Screening results: band gap, surface energy and mean nearest-neighbour distance for films that contain mercury

For this screening we calculated the band gap, surface energy and mean nearest-neighbour distance of 18 films that contain mercury using r2SCAN as implemented in VASP 6.6.1, and the results are collected in the table.

```
crystal            crystal structure    film  band gap (eV)  surface energy (J/m²)  mean nearest-neighbour distance (Å)
YHg(110)                   CsCl type   7.8 Å            0.0                   1.01                               3.1796
LaHg2(11-20)                  P6/mmm   7.5 Å            0.0                   0.93                               3.0981
LiHg(110)                  CsCl type   9.2 Å            0.0                   0.57                               2.8222
Mg3HgSe2S2(11-20)               P3m1   6.2 Å            2.5                   0.49                               2.4542
MgHgSe2(11-20)                   R3m  10.7 Å            1.5                   0.35                               2.5630
K4HgP2(11-20)                   R-3m  11.2 Å            0.9                   0.32                               2.8514
CdHg4S5(100)                    Imm2   6.2 Å            1.3                   0.32                               2.5025
MgCdHgTe3(010)                  Imm2   6.9 Å            1.7                   0.29                               2.7790
Zn4HgTe5(11-20)                  R3m   6.5 Å            1.8                   0.28                               2.6216
Zn2HgTe3(11-20)                 P3m1   6.6 Å            1.7                   0.25                               2.6372
Cd2HgTeS2(11-20)                P3m1   8.6 Å            1.5                   0.24                               2.5544
CdHgSeS(11-20)                   R3m   4.2 Å            1.8                   0.24                               2.5036
ZnHgTeS(11-20)                  P3m1   6.5 Å            1.8                   0.23                               2.4068
CdHg4Te5(100)                  I-4m2   6.9 Å            1.0                   0.20                               2.7990
KHgS(001)                       C2/m  14.2 Å            1.3                   0.20                               2.8396
CdHg2Te3(11-20)                 P3m1   9.2 Å            1.2                   0.18                               2.7777
MgHg2Te2S(11-20)                P3m1   4.5 Å            2.0                   0.17                               2.5786
Hg2TeSe(11-20)                   R3m   4.6 Å            1.5                   0.12                               2.6501
```

Among these crystals, YHg(110) has the largest mean nearest-neighbour distance, at 3.1796 Å, while ZnHgTeS(11-20) has the smallest mean nearest-neighbour distance, at 2.4068 Å. Crystals with a larger band gap mostly have a smaller mean nearest-neighbour distance, though the trend is not strict.

An exception to this trend shows up with MgCdHgTe3(010) and CdHg4S5(100). Although MgCdHgTe3(010) has the larger band gap of the two (1.7 eV against 1.3 eV), its mean nearest-neighbour distance is larger, at 2.7790 Å against 2.5025 Å. The same happens with Zn4HgTe5(11-20) and Cd2HgTeS2(11-20). Although Zn4HgTe5(11-20) has the larger band gap of the two (1.8 eV versus 1.5 eV), its mean nearest-neighbour distance is larger, with 2.6216 Å for Zn4HgTe5(11-20) against 2.5544 Å for Cd2HgTeS2(11-20).